**Calculated work function and density of states near the Fermi level of films with (10-10) faces**

This table holds work function and density of states near the Fermi level for 16 films with (10-10) faces. The calculations used LDA as implemented in SIESTA 5.4.2. Geometries were taken from an earlier relaxation with PBEsol.

| crystal | crystal structure | film | work function (eV) | DOS within 0.2 eV of the Fermi level (states/eV per atom) |
|---|---|---|---|---|
| Ge3C(10-10) | P6_3mc | 12.5 Å | 4.91 | 0.252 |
| Mg2PtSi(10-10) | P6_3/mmc | 11.1 Å | 3.48 | 0.334 |
| Co2NiSi6(10-10) | P-3m1 | 13.0 Å | 4.94 | 0.372 |
| ZrN(10-10) | NiAs type | 11.0 Å | 3.84 | 0.373 |
| TiTaC2(10-10) | R-3m | 3.6 Å | 3.76 | 0.374 |
| HfAl2(10-10) | P6_3/mmc | 13.5 Å | 3.81 | 0.458 |
| Pd3PtTe4(10-10) | – | 7 Å, Te at the surface | 4.85 | 0.484 |
| Ta2NbP3(10-10) | – | 10 Å, Ta at the surface | 4.13 | 0.491 |
| TaVC2(10-10) | R-3m | 5.3 Å | 4.26 | 0.499 |
| NiTe(10-10) | NiAs type | 13.8 Å | 4.78 | 0.637 |
| BaTl2(10-10) | P6_3/mmc | 18.2 Å | 3.91 | 0.673 |
| MgPdO2(10-10) | R-3m | 4.4 Å | 5.09 | 0.699 |
| HfGaCo(10-10) | P-62m | 11.9 Å | 4.00 | 0.725 |
| Mn3BiSb2(10-10) | – | 10 Å, Bi at the surface | 4.42 | 0.786 |
| MnSb(10-10) | – | 10 Å, Sb at the surface | 4.67 | 0.809 |
| FeNi(10-10) | R-3m | 5.0 Å | 4.63 | 1.110 |

FeNi(10-10) has the highest density of states near the Fermi level, at 1.110 states/eV per atom. Ge3C(10-10) has the lowest density of states near the Fermi level, at 0.252 states/eV per atom. In this set, the density of states near the Fermi level does not follow the work function in any clear way.